# Table: effective electron mass and band gap for crystals that contain aluminium

The table below lists the effective electron mass and band gap of 7 crystals that contain aluminium, calculated with RPBE in SIESTA 5.4.2. Before these calculations, each structure was relaxed with PBE. Do not count the mean atomic mass among the results. You can work it out from the formula.

| crystal | structure | electron mass (mₑ) | band gap (eV) | mean atomic mass (u) |
|---|---|---|---|---|
| Al2B2PN3 | Cm | 0.501 | 1.756 | 18.57 |
| ScAlO3 | C2/m | 1.429 | 4.053 | 23.99 |
| Al3Ga2BN6 | P3m1 | 0.294 | 2.996 | 26.27 |
| Al2In5N7 | R-3m | 0.132 | 0.652 | 51.87 |
| La2LuAlO6 | P4/mmm | 0.714 | 1.389 | 57.58 |
| LuAlSe3 | C2/m | 0.551 | 1.363 | 87.77 |
| Al2Ga2InSb5 | Cm | 0.026 | 0.355 | 91.70 |

Now compare band gap and effective electron mass. Crystals with a larger band gap mostly have a larger effective electron mass as well. This is a tendency, not a strict rule. Not every pair follows the trend. For Al3Ga2BN6 the band gap is 2.996 eV and the effective electron mass is 0.294 mₑ. For La2LuAlO6 they are 1.389 eV and 0.714 mₑ. So Al3Ga2BN6 has the larger band gap, but its effective electron mass is smaller. In this set, ScAlO3 has the largest effective electron mass: 1.429 mₑ. Al2Ga2InSb5 lies at the other end, with 0.026 mₑ.